Computed net spin moment per atom and work function of selected films that contain nickel

Table contents: net spin moment per atom and work function of 13 films that contain nickel, from PBE calculations performed with Quantum ESPRESSO.

```
crystal         crystal structure                     film  net moment per atom (μB)  work function (eV)
Fe2CoNi3(100)                  C2                    8.1 Å                       1.6                4.91
Ni3PdPt(100)                    –   8 Å, Pd at the surface                       0.6                4.86
Fe2CoNi(110)               P4/mmm                    6.2 Å                       2.1                4.77
MnCoNiPd(110)                Pmm2                    6.5 Å                       1.7                4.69
Al5Fe2Ni7(110)                  –  14 Å, Fe at the surface                       0.5                4.69
MnAlNiSi(110)               F-43m                    4.0 Å                       0.8                4.59
CrNiTe2(010)                 Imm2                   17.1 Å                       0.8                4.57
MnFeNiPd(100)                Ama2                    4.3 Å                       2.1                4.51
MnFeNi2(100)                I-4m2                    7.1 Å                       2.0                4.33
NiCu(110)                    C2/m                    4.8 Å                       0.2                4.33
FeNi2(100)                 I4/mmm                    3.8 Å                       1.5                4.32
FeNi(11-20)               WC type                    6.3 Å                       1.8                4.26
BaCoNiAs2(100)              I-4m2                    8.1 Å                       0.0                3.54
```

No correlation between net spin moment per atom and work function can be identified from these values. The largest work function is found for Fe2CoNi3(100), the smallest work function for BaCoNiAs2(100).